### Calculated density and volume per atom for crystals of three elements

The rows hold 11 crystals of three elements. Their density and volume per atom are calculated values, obtained with MACE-MPA-0+D3(BJ) in MACE 0.3.16. The mean atomic masses need no calculation. The formulas fix them.

| crystal | density (g/cm³) | mean atomic mass (u) | volume per atom (Å³) |
|---|---|---|---|
| Cd2PbI6 (R3m) | 5.94 | 132.6 | 37.088 |
| Hf4SeS7 (P3m1) | 6.44 | 84.8 | 21.866 |
| GaCuSe2 (I-42d) | 5.55 | 72.8 | 21.766 |
| CaSn3S4 (Pm-3m) | 4.54 | 65.6 | 23.978 |
| TiPtS4 (P3m1) | 5.38 | 61.9 | 19.104 |
| HfTiO4 (C2) | 6.24 | 48.4 | 12.876 |
| HfSiO4 (P6_3mc) | 3.22 | 45.1 | 23.284 |
| HfTi3O8 (C2/m) | 5.67 | 37.5 | 10.976 |
| LiGaCl4 (C2/m) | 2.86 | 36.4 | 21.169 |
| KNbO3 (Amm2) | 4.47 | 36.0 | 13.363 |
| Ti2SnO6 (C222) | 2.72 | 34.5 | 21.095 |

The density ranges from 2.72 g/cm³ for Ti2SnO6 to 6.44 g/cm³ for Hf4SeS7. Sort the rows by mean atomic mass, and the density mostly rises along with it.

One exception is GaCuSe2. Its mean atomic mass is higher than that of HfTiO4, 72.8 u against 48.4 u. Yet its density is lower, 5.55 g/cm³ against 6.24 g/cm³. Volume per atom decides this case. It is 21.766 Å³ for GaCuSe2 and 12.876 Å³ for HfTiO4. Density is mean atomic mass over that volume, so GaCuSe2 is less dense despite its heavier atoms. LiGaCl4 and KNbO3 have nearly the same mean atomic mass, 36.4 u and 36.0 u. Their density differs clearly, 2.86 g/cm³ against 4.47 g/cm³.